I ran PBE calculations in VASP for 6 crystals of space group P-43m that contain oxygen, and the table gives their minimum direct gap, static permittivity, lattice parameter a and density.

| crystal | minimum direct gap (eV) | static relative permittivity | a (Å) | density (g/cm³) |
|---|---|---|---|---|
| NaLi7O4 | 4.4 | 9 | 4.782 | 2.1 |
| Mg3ZnO4 | 2.6 | 7 | 4.609 | 3.4 |
| Hf3TiO8 | 3.4 | 32 | 5.069 | 9.1 |
| ZrHf3O8 | 4.4 | 38 | 5.108 | 9.4 |
| Hf3GeO8 | 4.4 | 21 | 5.060 | 9.4 |
| Hf3SnO8 | 3.8 | 36 | 5.126 | 9.6 |

At the top of the static permittivity range is ZrHf3O8 with 38, and at the bottom is Mg3ZnO4 with 7. The static permittivity and the lattice parameter a tend to move together in this set: crystals with a higher static permittivity usually have a larger lattice parameter a. The tendency does not hold for ZrHf3O8 and Hf3SnO8. With 38 against 36, ZrHf3O8 has the higher static permittivity, but its lattice parameter a, 5.108 Å, is smaller than that of Hf3SnO8, 5.126 Å.